# Computed volume per atom and net spin moment per atom of crystals that contain platinum

Calculations with PBE, performed in GPAW, yield the volume per atom and net spin moment per atom of the 10 crystals that contain platinum listed below.

```
crystal    structure  volume per atom (Å³)  net moment per atom (μB)
Fe4Co3Pt        Cmmm                 12.26                     2.146
Co2NiPt       I4/mmm                 12.27                     1.172
Mn3Fe5Pt2       R-3m                 12.61                     1.819
Fe9PdPt2      P4/mmm                 13.12                     2.141
Al2CoPt       P4/mmm                 13.29                     0.193
Ni2PdPt         P4mm                 13.30                     0.480
FeNiPtMo        P4mm                 13.57                     0.848
Fe2Pt      CdI2 type                 13.69                     1.996
FeCoPt2        I-4m2                 13.79                     1.362
Mn2NiPt       I4/mmm                 13.93                     2.179
```

With respect to the volume per atom, the extremes are Mn2NiPt at 13.93 Å³ and Fe4Co3Pt at 12.26 Å³. No systematic dependence of the volume per atom on the net spin moment per atom can be discerned among the crystals listed.